Using UPET with PET-OMat-S+D3(BJ), the minimum optical phonon frequency and density were calculated for 12 crystals of space group R3, and the results are gathered in the table.

<table>
<tr><th>crystal</th><th>min. optical phonon at Γ (cm⁻¹)</th><th>density (g/cm³)</th></tr>
<tr><td>ScAlCl6</td><td>94.3</td><td>2.46</td></tr>
<tr><td>Zr3SeS5</td><td>65.3</td><td>4.24</td></tr>
<tr><td>Li2ZrSeO6</td><td>165.2</td><td>4.66</td></tr>
<tr><td>Zr3Si3N8</td><td>105.4</td><td>4.76</td></tr>
<tr><td>SnPbBr6</td><td>30.8</td><td>4.91</td></tr>
<tr><td>Sr2CaGa3Ge3H3</td><td>93.5</td><td>4.92</td></tr>
<tr><td>AlGa4InAs6</td><td>47.9</td><td>5.06</td></tr>
<tr><td>Sr2CaGa3Sn3H3</td><td>72.8</td><td>5.21</td></tr>
<tr><td>Zn2SiGeSe6</td><td>55.8</td><td>5.40</td></tr>
<tr><td>Sn3Se4S2</td><td>63.2</td><td>5.49</td></tr>
<tr><td>Ge3Sn3N8</td><td>86.5</td><td>6.15</td></tr>
<tr><td>Li2WSnO6</td><td>158.7</td><td>6.46</td></tr>
</table>

Of all entries, Li2WSnO6 shows the highest density, 6.46 g/cm³, and ScAlCl6 the lowest, 2.46 g/cm³. We find no consistent pattern linking the density to the minimum optical phonon frequency in this table. The mean density is 5.64 g/cm³ among the 5 crystals that contain tin and 4.50 g/cm³ among the rest. It is worth keeping in mind that such calculations say nothing about whether every one of these crystals can be made. Some are known only on paper.